## Films that contain oxygen: calculated mean nearest-neighbour distance, ionisation energy and band gap

The table below lists the calculated mean nearest-neighbour distance, ionisation energy and band gap of 12 films that contain oxygen. All values were obtained with PBEsol in Quantum ESPRESSO 7.5.

```
crystal           crystal structure                   film  mean nearest-neighbour distance (Å)  ionisation energy (eV)  band gap (eV)
KSbO3(11-20)                    R-3                 10.8 Å                                 2.10                    6.43          2.413
ZrO2(110)                  I4_1/amd                  7.1 Å                                 1.99                    5.90          3.266
HfMoO5(100)                  Pmn2_1                  9.6 Å                                 1.86                    6.97          1.498
MoPbO4(001)                  I4_1/a                 12.0 Å                                 1.89                    6.99          2.498
LiGaPb2O6(10-10)              P-31m                 14.0 Å                                 1.98                    6.39          0.243
K3S2Cl3O7(010)                    –  8 Å, S at the surface                                 1.80                    6.16          3.399
LaNbO4(001)                  I4_1/a                  8.6 Å                                 1.95                    6.89          3.939
MgZn2O3(11-20)                 P3m1                  4.8 Å                                 1.89                    5.70          1.965
AlGaO3(11-20)                   R-3                  4.9 Å                                 1.84                    6.81          2.151
ZrHfO4(100)                   I-4m2                  8.0 Å                                 1.99                    6.76          3.965
HfTiO4(100)                   I-4m2                  7.8 Å                                 1.90                    6.86          3.054
MgZnO2(110)                  P4/mmm                  6.4 Å                                 2.11                    4.54          1.212
```

The largest band gap in the table belongs to ZrHfO4(100) (3.965 eV), and the smallest belongs to LiGaPb2O6(10-10) (0.243 eV). Within this table, the ionisation energy and the band gap show no clear relation to each other. With an almost equal ionisation energy, 6.43 eV for KSbO3(11-20) and 6.39 eV for LiGaPb2O6(10-10), the two crystals still differ clearly in their band gap: 2.413 eV against 0.243 eV.